Below are calculated values for 6 crystals that contain titanium. The table gives the effective electron mass, maximum zone-centre phonon frequency without LO shift, bulk modulus and shear modulus, computed with PBEsol in ABINIT.

| crystal | electron mass (mₑ) | max. phonon at Γ, no LO shift (cm⁻¹) | bulk modulus (GPa) | shear modulus (GPa) |
|---|---|---|---|---|
| TiSiO4 (F-43m) | 3.57 | 1071.8 | 116.36 | 26.2 |
| TiSiO4 (Cmmm) | 0.83 | 852.0 | 257.36 | 151.2 |
| TiCoAs (half-Heusler) | 2.75 | 292.5 | 179.81 | 97.3 |
| SrTiO3 (cubic perovskite) | 0.54 | 535.0 | 186.42 | 118.5 |
| Sc2Ti2O7 (Fd-3m) | 1.07 | 815.6 | 206.58 | 101.7 |
| TiCoBi (half-Heusler) | 2.08 | 239.8 | 137.72 | 59.1 |

The bulk modulus and the shear modulus tend to rise together. A higher bulk modulus usually comes with a higher shear modulus. An exception to the trend: Sc2Ti2O7 has a higher bulk modulus than SrTiO3 (206.58 GPa against 186.42 GPa), but a lower shear modulus (101.7 GPa against 118.5 GPa).